# Calculated volume per atom and density for crystals that contain germanium

The volume per atom and density in this table come from LDA calculations in CP2K and cover 8 crystals that contain germanium. The mean atomic mass column comes from the chemical formula alone.

<table>
<tr><th>crystal</th><th>structure</th><th>volume per atom (Å³)</th><th>mean atomic mass (u)</th><th>density (g/cm³)</th></tr>
<tr><td>GaGe2BiTe5</td><td>R3m</td><td>27.9</td><td>118.0</td><td>7.0</td></tr>
<tr><td>Si3Ge2PbC2</td><td>P3m1</td><td>15.7</td><td>57.6</td><td>6.1</td></tr>
<tr><td>SiGe</td><td>P6_3mc</td><td>20.6</td><td>50.4</td><td>4.1</td></tr>
<tr><td>Ca3Ga3Ge2SnH3</td><td>R3</td><td>17.2</td><td>49.7</td><td>4.8</td></tr>
<tr><td>TiSiGe</td><td>Fdd2</td><td>14.3</td><td>49.5</td><td>5.7</td></tr>
<tr><td>Si4GeSn2C5</td><td>Cm</td><td>13.0</td><td>40.2</td><td>5.1</td></tr>
<tr><td>ScInGe2O7</td><td>C2</td><td>12.3</td><td>37.9</td><td>5.1</td></tr>
<tr><td>Si7Ge4C3</td><td>Imm2</td><td>15.3</td><td>37.4</td><td>4.0</td></tr>
</table>

Sorting by volume per atom puts the crystals roughly, but not exactly, in order of rising mean atomic mass. One case against the trend: for Si7Ge4C3 the volume per atom is 15.3 Å³ and the mean atomic mass is 37.4 u, for Si4GeSn2C5 the volume per atom is 13.0 Å³ and the mean atomic mass is 40.2 u. The larger volume per atom here comes with the lower mean atomic mass. Volume per atom ranges from 12.3 Å³ for ScInGe2O7 up to 27.9 Å³ for GaGe2BiTe5.

I can't tell from these calculations whether all of the crystals can be made. Some of them have so far only been described on paper.